This data set lists the electron affinity and ionisation energy of 9 films that contain antimony, all calculated with HSEsol in VASP. The geometries come from an earlier relaxation with PBE and were kept as they were for the present calculations.

| crystal | crystal structure | film | electron affinity (eV) | ionisation energy (eV) |
|---|---|---|---|---|
| B2SbAs(11-20) | P3m1 | 3.6 Å | 4.106 | 5.771 |
| Ga4SbAsP2(11-20) | – | 8 Å, As at the surface | 3.765 | 5.580 |
| Lu2Sc2BiSb2P(11-20) | – | 9 Å, P at the surface | 3.783 | 4.424 |
| BiSb3Te3Se3(010) | Cm | 8.3 Å | 3.976 | 5.399 |
| InSb(110) | zinc blende | 7.0 Å | 4.217 | 5.042 |
| BSb(110) | zinc blende | 7.5 Å | 4.350 | 5.251 |
| Sn2Sb2Se5(010) | Cm | 5.9 Å | 3.583 | 5.368 |
| Ga4BiSbP2(11-20) | – | 8 Å, Bi at the surface | 3.525 | 5.030 |
| GaIn2SbAs2(11-20) | P3m1 | 6.6 Å | 4.383 | 5.276 |

In this table, the electron affinity and the ionisation energy show no clear relation to each other. Splitting the table into the 3 crystals that contain arsenic and all others gives mean ionisation energies of 5.542 eV and 5.086 eV, respectively. Although the electron affinity of Ga4SbAsP2(11-20) is close to that of Lu2Sc2BiSb2P(11-20), at 3.765 eV compared with 3.783 eV, the two crystals have clearly different ionisation energies, 5.580 eV for Ga4SbAsP2(11-20) and 4.424 eV for Lu2Sc2BiSb2P(11-20).